### Crystals of space group Pm that contain sulfur: band gap and formation energy

The table lists the band gap and formation energy of 10 crystals of space group Pm that contain sulfur, calculated with PBEsol in CP2K 2026.2.

\begin{tabular}{lrr}
\hline
crystal & band gap (eV) & formation energy (eV/atom) \\
\hline
K2Y2SO3 & 2.67 & -2.569 \\
BaSr7Zn4S12 & 2.27 & -1.741 \\
BaCa7Zn4S12 & 2.19 & -1.684 \\
K2Y2S3O & 2.18 & -2.150 \\
BaZn4Pb7S12 & 1.27 & -0.769 \\
Hg2Pb6Se5S3 & 0.62 & -0.439 \\
Zn2Pb6Se5S3 & 0.37 & -0.528 \\
ZnCd3Te2SeS & 0.35 & -0.457 \\
Cd2Pb6Se5S3 & 0.32 & -0.534 \\
TaNbS5 & 0.00 & -0.707 \\
\hline
\end{tabular}

At 2.67 eV, the band gap of K2Y2SO3 is the largest in the set. That of TaNbS5, 0.00 eV, is the smallest. As a rule, though with exceptions, the crystals with a larger band gap have a lower formation energy. The tendency does not hold for Hg2Pb6Se5S3 and TaNbS5. Although Hg2Pb6Se5S3 has the larger band gap, 0.62 eV compared with 0.00 eV, its formation energy of −0.439 eV/atom is higher than the −0.707 eV/atom of TaNbS5. PBEsol tends to give band gaps that are smaller than those measured.